Using VASP with r2SCAN, mean nearest-neighbour distance, band gap and in-plane Young's modulus were computed for 9 sheets that contain aluminium, and these values make up the table below.

\begin{tabular}{lrrr}
\hline
crystal & mean nearest-neighbour distance (Å) & band gap (eV) & in-plane Young's modulus (N/m) \\
\hline
AlB2N3 & 1.5145 & 4.361 & 196.4 \\
AlBSb2 & 2.2621 & 0.909 & 60.4 \\
Al2Ga2TeSeS2 & 2.4082 & 1.716 & 74.6 \\
AlGa3TeSeS2 & 2.4160 & 1.452 & 77.0 \\
Al2GaIn3Se3S3 & 2.4822 & 2.440 & 67.2 \\
AlGa2In3Se3S3 & 2.4841 & 2.373 & 66.6 \\
AlInSeS & 2.4891 & 2.351 & 68.3 \\
Al2TeS & 2.4939 & 1.502 & 72.6 \\
Al6Te3Se2S & 2.5099 & 1.851 & 69.7 \\
\hline
\end{tabular}

No clear connection between band gap and in-plane Young's modulus can be read from these values. Averaged over the 4 crystals that contain tellurium, the band gap comes to 1.630 eV, compared with 2.487 eV for the rest. At the top of the range stands AlB2N3, with a band gap of 4.361 eV. At the bottom stands AlBSb2, with 0.909 eV.